Calculated band gaps for crystals of space group Cm that contain gallium

These 14 crystals of space group Cm that contain gallium are listed with their band gaps, which we calculated with PBE+D3(BJ) in VASP. Structure relaxation was done first, with PBE, and the values here build on those structures. The mean atomic mass column comes from the formula alone, not from the calculations.

\begin{tabular}{lrr}
\hline
crystal & band gap (eV) & mean atomic mass (u) \\
\hline
Al2GaInP4 & 1.562 & 45 \\
Al2Ga2InAs5 & 0.482 & 68 \\
GaAlN2 & 2.754 & 31 \\
Ga2In4Sb3As3 & 0.000 & 99 \\
BaSrAlGa7 & 0.000 & 74 \\
Al3Ga2As2P3 & 1.551 & 46 \\
Ca4LiGaAs4 & 0.239 & 54 \\
Ga2In3As2P3 & 0.164 & 73 \\
AlGa7As8 & 0.261 & 70 \\
AlGaIn4Sb3As3 & 0.000 & 96 \\
AlGa2InSb2As2 & 0.000 & 84 \\
BaSrAl7Ga & 0.000 & 48 \\
Al2Ga2InAs2P3 & 1.088 & 55 \\
AlGa2In2As2P3 & 0.657 & 64 \\
\hline
\end{tabular}

The mean band gap is 0.000 eV for the 3 crystals that contain antimony and 0.796 eV for all the others. On the whole, the crystals with a larger band gap are the ones with a lower mean atomic mass. Compare AlGa7As8 and BaSrAl7Ga. The band gap of AlGa7As8 is larger (0.261 eV against 0.000 eV), but its mean atomic mass is higher (70 u against 48 u).